Density, band gap and mean nearest-neighbour distance of crystals of space group P4_32_12

Each row of the table belongs to one of 6 crystals of space group P4_32_12 and shows its density, band gap and mean nearest-neighbour distance, as the unnamed code calculates them with PBEsol.

```
crystal,density (g/cm³),band gap (eV),mean nearest-neighbour distance (Å)
SiO2,2.25,5.571,1.619
Si,2.62,1.001,2.363
GeO2,3.89,3.376,1.754
Ge,5.90,0.501,2.486
Cu2S,6.25,0.608,2.263
Ag2S,7.15,0.000,2.500
```

As a rule, the band gap is smaller where the mean nearest-neighbour distance is larger. Compare Si with Cu2S: the mean nearest-neighbour distance is 2.363 Å for Si and 2.263 Å for Cu2S, while the band gap is 1.001 eV and 0.608 eV. So the crystal with the larger mean nearest-neighbour distance here has the larger band gap. Of all entries, Ag2S has the largest mean nearest-neighbour distance, at 2.500 Å, and SiO2 the smallest mean nearest-neighbour distance, at 1.619 Å.